For 8 tantalum-doped crystals, the table gives the change in volume per atom, distance to the site's neighbours and substitution energy as calculated with PET-OMat-S in UPET 0.3.1.

| crystal | crystal structure | defect | change in volume (%) | mean distance to neighbours (Å) | substitution energy (eV) |
|---|---|---|---|---|---|
| ScCd3 | P6_3/mmc | Ta-doped, cell of 24 atoms | -1.5 | 3.0864 | 2.50 |
| NbSi2 | P6_422 | Ta-doped, cell of 27 atoms | -0.1 | 2.7201 | 0.19 |
| TiS2 | Fd-3m | Ta-doped, cell of 48 atoms | 0.2 | 2.4533 | 0.49 |
| Zr2SiGeO8 | I-4 | Ta-doped, cell of 24 atoms | -1.9 | 2.1486 | 3.05 |
| TiSiC2 | P3m1 | Ta-doped, cell of 36 atoms | 0.4 | 2.0341 | 0.07 |
| BaSrTi2O6 | Amm2 | Ta-doped, cell of 30 atoms | -0.2 | 2.0037 | 0.35 |
| Ba2ZrTiO6 | P4mm | Ta-doped, cell of 40 atoms | 0.6 | 1.9888 | 0.17 |
| SnSO | P2_13 | Ta-doped, cell of 24 atoms | 0.4 | 1.9548 | -3.63 |

- On the whole, a higher substitution energy goes with a smaller change in volume per atom.
- The tendency does not hold for Ta-doped Ba2ZrTiO6 and Ta-doped SnSO. Although Ta-doped Ba2ZrTiO6 has a higher substitution energy (0.17 eV, compared with -3.63 eV), its change in volume per atom is larger: 0.6 % against 0.4 %.
- The substitution energy ranges from -3.63 eV for Ta-doped SnSO to 3.05 eV for Ta-doped Zr2SiGeO8.

The defects are neutral, and their energies refer to atoms exchanged with the pure elements.